Results for crystals of two elements: volume per atom and density

The table gives volume per atom and density for 7 crystals of two elements, calculated with PBE+D3(BJ) in VASP 6.6.1. The column of mean atomic mass needs no calculation, only the formula.

| crystal | volume per atom (Å³) | mean atomic mass (u) | density (g/cm³) |
|---|---|---|---|
| PbS (P4/nmm) | 27.1 | 119.63 | 7.33 |
| WSe2 (Cm) | 19.8 | 113.93 | 9.53 |
| Sc2C (P-3m1) | 17.4 | 33.97 | 3.24 |
| MgC2 (P4_2/mnm) | 12.6 | 16.11 | 2.13 |
| HfB4 (P6_3/mmc) | 9.0 | 44.35 | 8.15 |
| SiC (rock salt) | 8.1 | 20.05 | 4.11 |
| TiB4 (P6/mmm) | 7.8 | 18.22 | 3.86 |

Of the crystals listed, PbS has the largest volume per atom (27.1 Å³). The smallest belongs to TiB4 (7.8 Å³). The tendency is for the volume per atom to be larger in crystals whose mean atomic mass is higher. One exception: SiC has a higher mean atomic mass than MgC2, 20.05 u against 16.11 u, but a smaller volume per atom, 8.1 Å³ against 12.6 Å³.